## Calculated maximum zone-centre phonon frequency without LO shift and formation energy for crystals of space group I4/mcm

PBEsol calculations in VASP supply the maximum zone-centre phonon frequency without LO shift and formation energy for the 15 crystals of space group I4/mcm of this table.

| crystal | max. phonon at Γ, no LO shift (cm⁻¹) | formation energy (eV/atom) |
|---|---|---|
| MnZnO3 | 919.0 | −1.455 |
| LuYO3 | 855.2 | −3.407 |
| LaLuO3 | 769.7 | −3.571 |
| CaPbO3 | 657.3 | −1.731 |
| PdSi2 | 391.1 | −0.223 |
| CoMo2 | 333.5 | −0.002 |
| Mg2Ni | 289.7 | −0.148 |
| Th2Al | 272.6 | −0.226 |
| WAs2 | 252.3 | 0.082 |
| In2Co | 238.3 | −0.021 |
| Na2Zn | 231.9 | 0.065 |
| In2Rh | 229.9 | −0.345 |
| In2Ir | 203.1 | −0.160 |
| GaAuTe2 | 195.0 | 0.106 |
| In2Cu | 178.8 | −0.023 |

The highest maximum zone-centre phonon frequency without LO shift is found for MnZnO3 and the lowest for In2Cu, with 919.0 cm⁻¹ and 178.8 cm⁻¹. In most cases, a crystal with a higher maximum zone-centre phonon frequency without LO shift has a lower formation energy. CoMo2 runs against this: its maximum zone-centre phonon frequency without LO shift is higher than that of In2Rh (333.5 cm⁻¹ against 229.9 cm⁻¹), yet its formation energy is higher (−0.002 eV/atom against −0.345 eV/atom). The 4 crystals that contain oxygen have a mean maximum zone-centre phonon frequency without LO shift of 800.3 cm⁻¹. The others average 256.0 cm⁻¹.